9 crystals of space group R-3m that contain phosphorus listed. Their formation energy and density were calculated with WC, run in SIESTA.

```json
[
  {"crystal": "CuPTe2", "formation energy (eV/atom)": 0.1501, "density (g/cm³)": 6.8},
  {"crystal": "HgPSe2", "formation energy (eV/atom)": -0.0132, "density (g/cm³)": 7.5},
  {"crystal": "GeP3", "formation energy (eV/atom)": -0.0533, "density (g/cm³)": 3.9},
  {"crystal": "SnP3", "formation energy (eV/atom)": -0.0647, "density (g/cm³)": 4.3},
  {"crystal": "InP3", "formation energy (eV/atom)": -0.1113, "density (g/cm³)": 4.3},
  {"crystal": "BP", "formation energy (eV/atom)": -0.3557, "density (g/cm³)": 2.9},
  {"crystal": "Na4HgP2", "formation energy (eV/atom)": -0.3845, "density (g/cm³)": 3.2},
  {"crystal": "MgGa2P2", "formation energy (eV/atom)": -0.3881, "density (g/cm³)": 3.8},
  {"crystal": "K4CdP2", "formation energy (eV/atom)": -0.4048, "density (g/cm³)": 2.2}
]
```

Where the density is higher, the formation energy is mostly higher as well. One case that does not fit: MgGa2P2 against BP. The density of MgGa2P2 is higher (3.8 g/cm³ against 2.9 g/cm³). Its formation energy is lower (−0.3881 eV/atom against −0.3557 eV/atom). For formation energy, CuPTe2 is at the top with 0.1501 eV/atom and K4CdP2 at the bottom with −0.4048 eV/atom.